# Crystals that contain carbon: volume per atom, shear modulus, bulk modulus and formation energy

For 15 crystals that contain carbon, we calculated the volume per atom, shear modulus, bulk modulus and formation energy with PET-OMat-S in UPET, and the results are listed in the table.

| crystal | structure | volume per atom (Å³) | shear modulus (GPa) | bulk modulus (GPa) | formation energy (eV/atom) |
|---|---|---|---|---|---|
| GeSnC14 | P-42m | 7.6 | 244.00 | 285.4 | 0.9939 |
| SiSnC8 | P1 | 8.3 | 199.60 | 253.0 | 0.7619 |
| VGaC2 | R3m | 12.3 | 49.45 | 155.0 | 0.4053 |
| TaSi2Ge2C | Imm2 | 17.8 | 35.79 | 103.7 | 0.2899 |
| Si2GeC2 | Cm | 12.5 | 119.68 | 155.6 | 0.1147 |
| Mn9Cu3C2N | P-3m1 | 11.3 | 38.77 | 75.7 | -0.0433 |
| Nb4AlGaC2 | P-3m1 | 14.8 | 97.34 | 166.8 | -0.5422 |
| HfV2C3 | Immm | 10.2 | 154.02 | 264.6 | -0.5436 |
| TiNbInC | P-6m2 | 15.6 | 89.33 | 130.2 | -0.5933 |
| HfTaVC3 | P-3m1 | 10.9 | 185.39 | 269.4 | -0.6853 |
| Hf2VC3 | C2/m | 11.4 | 169.38 | 244.3 | -0.7419 |
| Ta2NbCN2 | Pm | 11.8 | 161.35 | 284.0 | -0.8581 |
| HfTi2C3 | Immm | 11.0 | 154.83 | 244.9 | -0.8681 |
| Hf4CN2 | Cmme | 13.6 | 127.92 | 212.9 | -1.3640 |
| Hf4CN2 | Cccm | 13.6 | 129.38 | 216.6 | -1.3710 |

Of all the crystals listed, GeSnC14 has the highest bulk modulus (285.4 GPa) and Mn9Cu3C2N the lowest (75.7 GPa). You will see that shear modulus and bulk modulus tend to rise together: where the shear modulus is higher, the bulk modulus is mostly higher as well.

The tendency does not hold everywhere. Take SiSnC8 and Ta2NbCN2: SiSnC8 has the higher shear modulus, 199.60 GPa against 161.35 GPa, but its bulk modulus of 253.0 GPa is lower than the 284.0 GPa of Ta2NbCN2. Among the crystals that contain hafnium, of which there are 6, the bulk modulus averages 242.1 GPa. The rest of the table averages 178.8 GPa.